# Crystals of space group Immm that contain oxygen and their net spin moment per atom and density

We ran PBEsol calculations in VASP for 9 crystals of space group Immm that contain oxygen. The table shows the resulting net spin moment per atom and density.

```
crystal    net moment per atom (μB)  density (g/cm³)
NbVIr2O8                        0.1             8.48
Mg3Mn4O7                        1.3             4.81
Mg2VO3                          0.0             4.37
V2MoSnO8                        0.3             5.72
Mg2NiO3                         0.0             4.71
Sr3Mn2O5                        0.7             5.42
Cr2SnPbO8                       0.3             6.86
VSn3O8                          0.1             6.38
LiCo2CuO8                       0.4             4.81
```

Of the crystals listed, 4 contain vanadium. Their net spin moment per atom averages 0.1 μB, against 0.5 μB for the others. In this table, density and net spin moment per atom show no clear relation.